Bulk modulus, Young's modulus and maximum zone-centre phonon frequency without LO shift for crystals of three elements: calculated values

For 9 crystals of three elements, we calculated bulk modulus, Young's modulus and maximum zone-centre phonon frequency without LO shift with PBEsol as implemented in the unnamed code, and the results are collected below.

```
crystal    structure  bulk modulus (GPa)  Young's modulus (GPa)  max. phonon at Γ, no LO shift (cm⁻¹)
Ba2SrS3         Immm               48.17                   70.4                                 211.6
Ti3Nb3Bi2        R32              142.97                   66.5                                 240.1
PtIrMo6         Pm-3              297.42                  269.7                                 274.1
Cd4SeS3         P3m1               58.57                   46.1                                 292.0
Ga3As2P         Imm2               74.18                  115.1                                 354.2
WMo3N4          P2/m              389.59                  620.7                                 637.3
HfTiB2        Pmn2_1              208.81                  419.2                                 725.0
MnFeB2        Pmn2_1              300.38                  441.9                                 779.8
ScWO4           Cmmm              213.88                  232.8                                 816.9
```

- Of all entries, WMo3N4 has the highest bulk modulus, at 389.59 GPa, and Ba2SrS3 the lowest, at 48.17 GPa.
- There is a clear tendency in the table for a higher bulk modulus to come with a higher Young's modulus.
- The tendency does not hold for Ti3Nb3Bi2 and Ba2SrS3. The bulk modulus is 142.97 GPa for Ti3Nb3Bi2 and 48.17 GPa for Ba2SrS3, while the Young's modulus is 66.5 GPa and 70.4 GPa respectively, so the Young's modulus of Ti3Nb3Bi2 is lower.